## Young's modulus, bulk modulus, density and longitudinal speed of sound of crystals of four elements

Below are the Young's modulus, bulk modulus, density and longitudinal speed of sound for 15 crystals of four elements. I computed every value with PET-OMat-S in UPET 0.3.1.

```
crystal             Young's modulus (GPa)  bulk modulus (GPa)  density (g/cm³)  longitudinal speed of sound (km/s)
Ba2MnHgO4 (P4/mmm)                     50               27.97              6.3                               2.972
CoCuSnBi (P3m1)                        92               81.20              9.7                               3.623
YGaInAs3 (C2/m)                        56               59.59              6.0                               3.833
Li2In2SeS3 (C2)                        43               35.03              3.6                               3.982
Al2GaInSb4 (Pm)                        61               43.52              4.7                               4.014
LiInCdNi (F-43m)                       94               72.60              7.5                               4.024
ZrMnOsW (I-4m2)                       179              212.53             13.8                               4.662
CeFeCoP2 (I-4m2)                      143              111.43              7.0                               5.131
Ta4SeS3N4 (I4mm)                      217              193.34             10.0                               5.512
Nb2AlAsS4 (P-3m1)                      99               87.87              4.5                               5.523
AlGa2AsN2 (Pm)                        120               86.30              4.8                               5.596
Ni3Pd2RuSi3 (Amm2)                    190              197.16              8.4                               5.883
Zr3TiSi4Ge4 (C222)                    197              116.07              5.9                               6.165
Ba2TiMoO6 (Fm-3m)                     224              151.75              6.3                               6.571
ZrHfTi2N4 (P2/m)                      358              249.88              8.1                               7.367
```

The bulk modulus runs from 27.97 GPa for Ba2MnHgO4 up to 249.88 GPa for ZrHfTi2N4. The Young's modulus and the bulk modulus tend to rise together in this table, although a few rows break the pattern.

One exception is Ba2TiMoO6: its Young's modulus is higher than that of ZrMnOsW (224 GPa against 179 GPa), yet its bulk modulus is lower (151.75 GPa against 212.53 GPa). Averaged over the 3 crystals that contain zirconium, the bulk modulus is 192.83 GPa. For the rest it is 95.65 GPa.